This section reports calculated effective hole mass and effective electron mass for 8 single layers. All values come from LDA calculations carried out in VASP. Prior to these calculations, all structures had been relaxed using PBEsol.

```
crystal	hole mass (mₑ)	electron mass (mₑ)
AsCl3	2.646	0.619
CuSbBr4	0.900	0.335
ZrHfSe4	0.154	0.293
Bi2S3	0.561	0.264
In2S3	0.507	0.245
Sb2S3	1.929	0.197
Ge2TeSe	0.125	0.095
As5P	0.097	0.067
```

- The effective hole mass and the effective electron mass broadly rise together: entries whose effective hole mass is larger mostly have an effective electron mass that is larger too.
- One departure from the trend involves Sb2S3 and ZrHfSe4. The effective hole mass is 1.929 mₑ for Sb2S3 and 0.154 mₑ for ZrHfSe4, whereas the effective electron mass is 0.197 mₑ and 0.293 mₑ respectively, so the effective electron mass of Sb2S3 is smaller despite its larger effective hole mass.
- In terms of effective hole mass, AsCl3 (2.646 mₑ) and As5P (0.097 mₑ) mark the two ends of the range.